The table below lists the basal-plane phonon-limited resistivity at 300 K and elastic constant C12 of 6 crystals of space group P-6m2, which I calculated with r2SCAN in the unnamed plane-wave code.

```
crystal	basal-plane phonon-limited resistivity at 300 K (μΩ cm)	C12 (GPa)
Mo2SiP	19	117
Mo2SbP	28	104
SrCdSi	63	37
TaW2C3	20	226
W2MoC3	11	240
Mo2AsN	40	134
```

I find the highest basal-plane phonon-limited resistivity at 300 K for SrCdSi, at 63 μΩ cm, and the lowest for W2MoC3, at 11 μΩ cm. Where the basal-plane phonon-limited resistivity at 300 K is higher, the elastic constant C12 is mostly lower. Not every pair fits. For TaW2C3 and Mo2SiP the basal-plane phonon-limited resistivity at 300 K is 20 μΩ cm and 19 μΩ cm, the elastic constant C12 226 GPa and 117 GPa, so TaW2C3 has the higher elastic constant C12 in spite of its higher basal-plane phonon-limited resistivity at 300 K.